**Calculated density of states near the Fermi level and formation energy of crystals of space group Immm**

For 9 crystals of space group Immm, density of states near the Fermi level and formation energy were computed. The method was PBEsol, and the program was SIESTA. The table shows the results. The mean atomic mass comes from the formula, not from the calculations.

| crystal | DOS within 0.2 eV of the Fermi level (states/eV per atom) | formation energy (eV/atom) | mean atomic mass (u) |
|---|---|---|---|
| Zr2HfN3 | 0.3 | -2.180 | 67.16 |
| Li2CuO2 | 0.6 | -1.424 | 21.88 |
| FePb2O3 | 0.4 | -1.104 | 86.37 |
| ZrHf2C3 | 0.1 | -1.039 | 80.71 |
| CuPb2O3 | 0.2 | -0.969 | 87.66 |
| TiTa2C3 | 0.3 | -0.869 | 74.30 |
| HfNbSi2 | 0.4 | -0.509 | 81.89 |
| BiSbSe3 | 0.5 | -0.133 | 113.53 |
| InCd3 | 0.3 | 0.047 | 113.01 |

In this table, the mean atomic mass does not follow the density of states near the Fermi level in any clear way. The density of states near the Fermi level is highest for Li2CuO2 (0.6 states/eV per atom) and lowest for ZrHf2C3 (0.1 states/eV per atom).